I calculated the band gaps of 11 crystals of space group Imm2 that contain phosphorus with PBEsol+D3(BJ), using GPAW, and put the results in the table below. For the structures I used PBEsol relaxations done in advance, with a different method from the one used here. The mean atomic mass column comes straight from the chemical formula, not from the calculations. Whether all of these crystals can be made is not something these calculations show. Some of them exist only on paper.

| crystal | band gap (eV) | mean atomic mass (u) |
|---|---|---|
| In3SbAsP | 0.000 | 95 |
| Ga2SbAsP2 | 0.000 | 66 |
| AlGa2AsP2 | 1.377 | 51 |
| AlIn2SbP2 | 0.308 | 73 |
| Al2GaAsP2 | 1.322 | 43 |
| B3SbAsP | 0.444 | 43 |
| Ga2InAsP2 | 0.716 | 65 |
| Ga2InSb2P | 0.000 | 88 |
| AlGaInP3 | 1.428 | 51 |
| GaIn4P5 | 0.706 | 68 |
| Al3SbAsP | 1.007 | 51 |

As a rough trend, the entries with a larger band gap have a lower mean atomic mass. It doesn't hold for every pair. For AlGa2AsP2 I get a band gap of 1.377 eV and a mean atomic mass of 51 u, for B3SbAsP a band gap of 0.444 eV and a mean atomic mass of 43 u, so AlGa2AsP2 has the larger band gap but its mean atomic mass is higher. I get a mean band gap of 0.293 eV for the 6 crystals that contain antimony and 1.110 eV for all others.